### Calculated maximum shift of a host atom, defect formation energy, density of states near the Fermi level and outward shift of the neighbours of point defects in crystals that contain yttrium

Set out below are the maximum shift of a host atom, defect formation energy, density of states near the Fermi level and outward shift of the neighbours of 15 point defects in crystals that contain yttrium. Every value was calculated with the unnamed code, using r2SCAN.

\begin{tabular}{lrrrrrr}
\hline
crystal & crystal structure & defect & max. shift of a host atom (Å) & defect formation energy (eV) & DOS within 0.4 eV of the Fermi level (states/eV per atom) & mean outward shift of neighbours (Å) \\
\hline
YGa5Co & P4/mmm & Y vacancy, cell of 27 atoms & 0.191 & 3.12 & 0.347 & -0.15 \\
YScCo4B4 & P4/mmm & Y-on-Co antisite, cell of 40 atoms & 0.474 & 5.48 & 0.454 & 0.36 \\
Ba2YCu3O8 & P4/mmm & O vacancy (site 3 of 3), cell of 27 atoms & 0.157 & -0.09 & 0.313 & 0.06 \\
Y4Sn3 & I-43d & Sn-on-Y antisite, cell of 28 atoms & 0.263 & 4.37 & 0.367 & -0.01 \\
YZrHf2 & Pmm2 & Hf vacancy (next to 6 Hf, 2 Y and 4 Zr), cell of 31 atoms & 0.214 & 2.86 & 1.017 & 0.02 \\
YIr2Si2 & I4/mmm & Si-on-Ir antisite, cell of 25 atoms & 0.055 & 2.82 & 0.323 & 0.05 \\
YNbBe2Si2 & P-3m1 & Y vacancy, cell of 23 atoms & 0.050 & 5.05 & 0.297 & 0.01 \\
YCu & CsCl type & Cu-on-Y antisite, cell of 32 atoms & 0.395 & 2.15 & 0.648 & 0.07 \\
Th3Y & Cu3Au type & Th-on-Y antisite, cell of 32 atoms & 0.010 & 0.00 & 1.499 & -0.01 \\
YMgAg & P-62m & Mg vacancy, cell of 26 atoms & 0.156 & 1.54 & 0.808 & -0.01 \\
YIn5Co & P4/mmm & In-on-Y antisite, cell of 28 atoms & 0.090 & 3.39 & 0.444 & -0.01 \\
Y8SbAs3Te4 & R-3m & Y vacancy (next to 3 As and 3 Te), cell of 31 atoms & 0.087 & 2.37 & 0.308 & 0.02 \\
YGa3Pt & I-4m2 & Ga vacancy (4-fold site), cell of 24 atoms & 0.595 & 0.60 & 0.435 & -0.59 \\
Y2InTl5 & I4/mmm & In vacancy, cell of 31 atoms & 0.109 & 0.72 & 0.482 & -0.05 \\
LaY & R3m & La vacancy (site 1 of 3), cell of 23 atoms & 0.070 & 1.84 & 1.522 & -0.02 \\
\hline
\end{tabular}

One looks in vain here for a systematic link between the defect formation energy and the outward shift of the neighbours. At 0.36 Å, the outward shift of the neighbours of the Y-on-Co antisite in YScCo4B4 is the largest in the table, whereas that of the Ga vacancy in YGa3Pt, at -0.59 Å, is the smallest. Each defect is treated as neutral, with its energy referred to the pure elements as the source or sink of atoms.